The table below lists the electron affinity and band gap of 10 films with (111) faces, calculated with r2SCAN in GPAW 26.7.0.

| crystal | crystal structure | film | electron affinity (eV) | band gap (eV) |
|---|---|---|---|---|
| C(111) | diamond | 4.1 Å, H-capped | 0.687 | 3.5 |
| K2S(111) | antifluorite | 12.9 Å | 0.766 | 2.6 |
| SrF2(111) | fluorite | 9.9 Å | 0.901 | 7.2 |
| Mg2Ge(111) | antifluorite | 11.0 Å | 2.528 | 0.8 |
| Si(111) | diamond | 9.4 Å, H-capped | 3.606 | 1.3 |
| Cs2ZrI6(111) | Fm-3m | 13.3 Å | 3.683 | 2.2 |
| Cu2O(111) | Pn-3m | 7.3 Å | 4.138 | 0.8 |
| Cs2SeBr6(111) | Fm-3m | 18.5 Å | 4.254 | 2.2 |
| Sn(111) | diamond | 7.6 Å, H-capped | 4.289 | 0.5 |
| Ag2O(111) | Pn-3m | 11.1 Å | 4.506 | 0.6 |

Of all entries, SrF2(111) has the largest band gap, at 7.2 eV, while Sn(111) has the smallest band gap, at 0.5 eV. A larger electron affinity mostly goes together with a smaller band gap in this table. A counterexample is given by Cs2SeBr6(111) and Mg2Ge(111). Although Cs2SeBr6(111) has the larger electron affinity (4.254 eV against 2.528 eV), a larger band gap is obtained for it (2.2 eV against 0.8 eV).